# Density of states near the Fermi level and Fermi velocity of crystals that contain aluminium from calculation

For 20 crystals that contain aluminium, the density of states near the Fermi level and Fermi velocity listed here were calculated with PBEsol, using FLEUR. The crystal structures had been relaxed with r2SCAN before these calculations. Mean atomic masses are taken from the formula rather than from the calculations.

<table>
<tr><th>crystal</th><th>DOS within 0.2 eV of the Fermi level (states/eV per atom)</th><th>mean atomic mass (u)</th><th>mean Fermi velocity (×10⁵ m/s)</th></tr>
<tr><td>AlBC (P-6m2)</td><td>0.17</td><td>16.6</td><td>10.134</td></tr>
<tr><td>TiAl3 (Cu3Au type)</td><td>0.59</td><td>32.2</td><td>5.193</td></tr>
<tr><td>TiAl (P4/mmm)</td><td>0.92</td><td>37.4</td><td>3.587</td></tr>
<tr><td>Al2Co (antifluorite)</td><td>0.63</td><td>37.6</td><td>5.657</td></tr>
<tr><td>V2Al (I4/mmm)</td><td>0.92</td><td>43.0</td><td>2.763</td></tr>
<tr><td>MnAlNi2 (Heusler)</td><td>0.68</td><td>49.8</td><td>4.222</td></tr>
<tr><td>AlNi2Cu (P4/mmm)</td><td>0.25</td><td>52.0</td><td>4.657</td></tr>
<tr><td>Al2CoRu (P4/mmm)</td><td>0.58</td><td>53.5</td><td>3.867</td></tr>
<tr><td>Al2NiRh (P4/mmm)</td><td>0.42</td><td>53.9</td><td>4.574</td></tr>
<tr><td>Al2NiAg (Heusler)</td><td>0.23</td><td>55.1</td><td>10.860</td></tr>
<tr><td>AlMo (Cmmm)</td><td>0.57</td><td>61.5</td><td>6.072</td></tr>
<tr><td>AlPd (CsCl type)</td><td>0.32</td><td>66.7</td><td>9.740</td></tr>
<tr><td>AlAg (CsCl type)</td><td>0.45</td><td>67.4</td><td>8.063</td></tr>
<tr><td>TiAlRh2 (P4/mmm)</td><td>0.74</td><td>70.2</td><td>3.084</td></tr>
<tr><td>NbAlRh2 (P4/mmm)</td><td>0.55</td><td>81.4</td><td>5.677</td></tr>
<tr><td>AlRhRuMo (P4mm)</td><td>0.66</td><td>81.7</td><td>4.784</td></tr>
<tr><td>Ta2AlCu (Pmmm)</td><td>0.53</td><td>113.1</td><td>4.090</td></tr>
<tr><td>AlCuPt2 (I4/mmm)</td><td>0.24</td><td>120.2</td><td>9.500</td></tr>
<tr><td>AlCuPt2 (P4/mmm)</td><td>0.19</td><td>120.2</td><td>6.141</td></tr>
<tr><td>AlGaIr2 (P4/mmm)</td><td>0.40</td><td>120.3</td><td>3.447</td></tr>
</table>

Broadly, the Fermi velocity and the density of states near the Fermi level move in opposite directions, with some exceptions. Against this tendency, Al2Co has a higher Fermi velocity than AlGaIr2 (5.657 ×10⁵ m/s against 3.447 ×10⁵ m/s) but a higher density of states near the Fermi level (0.63 states/eV per atom against 0.40 states/eV per atom). For the 3 crystals that contain titanium, the density of states near the Fermi level averages 0.75 states/eV per atom, whereas the other crystals average 0.46 states/eV per atom. For AlMo and AlCuPt2 (P4/mmm), the Fermi velocity is close (6.072 ×10⁵ m/s and 6.141 ×10⁵ m/s), whereas the density of states near the Fermi level is not (0.57 states/eV per atom and 0.19 states/eV per atom).